**Computed density of states near the Fermi level, change in volume per atom and distance to the site's neighbours of point defects in crystals that contain lead**

Each row of the table is one of 9 point defects in crystals that contain lead, and the columns give the density of states near the Fermi level, change in volume per atom and distance to the site's neighbours. All values come from calculations with r2SCAN, run in the unnamed plane-wave code.

| crystal | crystal structure | defect | DOS within 0.4 eV of the Fermi level (states/eV per atom) | change in volume (%) | mean distance to neighbours (Å) |
|---|---|---|---|---|---|
| Ac2ZnPb | Heusler | Sr-doped, cell of 32 atoms | 0.8 | -0.1 | 3.5228 |
| NbPb2 | P6_222 | 16.7% Mo | 0.6 | -0.7 | 3.1264 |
| ZnPb | CsCl type | Ag-doped, cell of 32 atoms | 0.4 | 0.2 | 3.1578 |
| MgAu2Sn2Pb | R3m | 12.5% Ge | 0.4 | -1.3 | 2.6634 |
| Pt2PbO4 | P-1 | 12.5% N | 0.3 | 0.2 | 1.9294 |
| NbPbS2 | P6_3/mmc | I-doped, cell of 32 atoms | 0.3 | 2.3 | 2.7908 |
| GePb3C2 | P3m1 | 12.5% B | 0.2 | -0.2 | 2.3663 |
| CaRuPb2O6 | R-3 | Sn-doped, cell of 30 atoms | 0.1 | -0.6 | 2.1145 |
| Ag5Pb2O6 | P-31m | Bi-doped, cell of 26 atoms | 0.1 | 1.0 | 2.3279 |

The distance to the site's neighbours ranges from 1.9294 Å for Pt2PbO4 with 12.5% N to 3.5228 Å for Sr-doped Ac2ZnPb. There is a tendency, with some exceptions, for the density of states near the Fermi level to be higher in crystals where the distance to the site's neighbours is larger.

Compare Bi-doped Ag5Pb2O6 with Pt2PbO4 with 12.5% N. Although Bi-doped Ag5Pb2O6 has the larger distance to the site's neighbours (2.3279 Å, against 1.9294 Å for Pt2PbO4 with 12.5% N), its density of states near the Fermi level of 0.1 states/eV per atom is lower than the 0.3 states/eV per atom of Pt2PbO4 with 12.5% N. Averaged over the 3 crystals that contain oxygen, the distance to the site's neighbours is 2.1239 Å. For the remaining crystals the mean is 2.9379 Å.